WC calculations in Quantum ESPRESSO give the maximum atomic spin moments of the 14 crystals that contain manganese listed here. These calculations use structures previously relaxed with PBEsol. The mean atomic mass is not a calculated result but follows from the formula.

| crystal | mean atomic mass (u) | max. spin moment of an atom (μB) |
|---|---|---|
| MnCO3 (R-3c) | 22.99 | 4.17 |
| Ti2MnPbO6 (R3) | 45.39 | 4.09 |
| MnCoPd6 (P4/mmm) | 94.05 | 3.83 |
| MnFeO3 (R3c) | 31.76 | 3.33 |
| MnFe2Ni5Pd4 (Pmm2) | 73.81 | 3.33 |
| MnAuP (P-62m) | 94.29 | 3.29 |
| MnAsO3 (R3m) | 35.57 | 3.25 |
| MnNi3 (Cu3Au type) | 57.75 | 3.00 |
| Mn2CrS3 (C2/m) | 43.01 | 2.94 |
| LaMnO3 (cubic perovskite) | 48.37 | 2.83 |
| Na2VMn3O8 (R-3m) | 27.84 | 2.49 |
| MnFeCo4Ni2 (P3m1) | 57.99 | 2.32 |
| MnAlFe2 (Heusler) | 48.40 | 2.12 |
| MnCo (P4/mmm) | 56.94 | 0.82 |

In this table, maximum atomic spin moment and mean atomic mass show no clear relation. Similar maximum atomic spin moment does not mean similar mean atomic mass: MnAuP and MnAsO3 have 3.29 μB and 3.25 μB, but 94.29 u and 35.57 u.

Averaged over the 3 crystals that contain cobalt, the maximum atomic spin moment is 2.32 μB, against 3.17 μB for the others. Of all entries, MnCO3 has the largest maximum atomic spin moment (4.17 μB) and MnCo the smallest (0.82 μB).